## Table: band gaps of crystals of space group P2_1/c

Calculated band gaps for 11 crystals of space group P2_1/c are tabulated here. Method: PBE, program: Quantum ESPRESSO. The atomic mass column is taken from the formula and was not calculated.

| crystal | band gap (eV) | mean atomic mass (u) |
|---|---|---|
| Lu2SiO5 | 4.618 | 57.25 |
| MgSbF5 | 4.229 | 34.44 |
| K2Li3GaO4 | 3.471 | 23.27 |
| Ca3WO6 | 3.171 | 40.01 |
| K3GaSe3 | 2.052 | 60.56 |
| Pb2O3 | 1.047 | 92.48 |
| KSb | 0.658 | 80.43 |
| CdNiSb4 | 0.000 | 109.69 |
| Pt2SiGe | 0.000 | 122.72 |
| NiPdGe2 | 0.000 | 77.59 |
| RhRuO4 | 0.000 | 44.66 |

The mean atomic mass tends to fall as the band gap rises, with some exceptions. The comparison between Pb2O3 and RhRuO4 breaks the pattern. The band gap is 1.047 eV for Pb2O3 and 0.000 eV for RhRuO4, but the mean atomic mass of Pb2O3, 92.48 u, is higher than the 44.66 u found for RhRuO4. Calculated with PBE, band gaps usually come out smaller than measured.